Point defects in crystals that contain nitrogen: maximum gap near the Fermi level and maximum atomic spin moment

For 12 point defects in crystals that contain nitrogen, the maximum gap near the Fermi level and maximum atomic spin moment were calculated with PBEsol+D3. The calculations were done in SIESTA 5.4.2. The table shows the results. The atomic positions and cells were relaxed with PBEsol beforehand.

```
crystal     crystal structure                                                                  defect  max. gap near the Fermi level (eV)  max. spin moment of an atom (μB)
SiGe5N8                    Pm                                               C-doped, cell of 28 atoms                                 1.5                              0.73
AlN                  wurtzite  Al vacancy, −0.5% biaxial strain in the (0001) plane, cell of 35 atoms                                 3.4                              0.61
LaN3O6                    R3m                                                                 16.7% C                                 1.0                              0.58
Si5GeN8                   I-4                              Si vacancy (site 2 of 2), cell of 27 atoms                                 2.6                              0.52
AlGa4InN6                  Cm                                        N interstitial, cell of 37 atoms                                 0.3                              0.50
Si3Ge3N8                   Cc                                               O-doped, cell of 28 atoms                                 1.7                              0.42
La2NCl3                  Ibam                                        N interstitial, cell of 25 atoms                                 1.8                              0.39
Mg2SiGeN4                P2_1                                               B-doped, cell of 32 atoms                                 3.2                              0.21
Si3N4                   I-43d                                             N vacancy, cell of 27 atoms                                 1.8                              0.20
Al2GaN3                    Cm                                              Pb-doped, cell of 36 atoms                                 1.8                              0.20
Al2Ga3InN6               P3m1                               N vacancy (site 4 of 6), cell of 35 atoms                                 1.1                              0.16
LiNO3                    R-3c                                            Li vacancy, cell of 39 atoms                                 3.0                              0.06
```

The maximum gap near the Fermi level ranges from 0.3 eV for the N interstitial in AlGa4InN6 to 3.4 eV for the Al vacancy in AlN. In this table, the maximum atomic spin moment and the maximum gap near the Fermi level are not clearly related. A mean maximum gap near the Fermi level of 1.1 eV is found for the 3 crystals that contain gallium. The remaining crystals give a mean of 2.2 eV.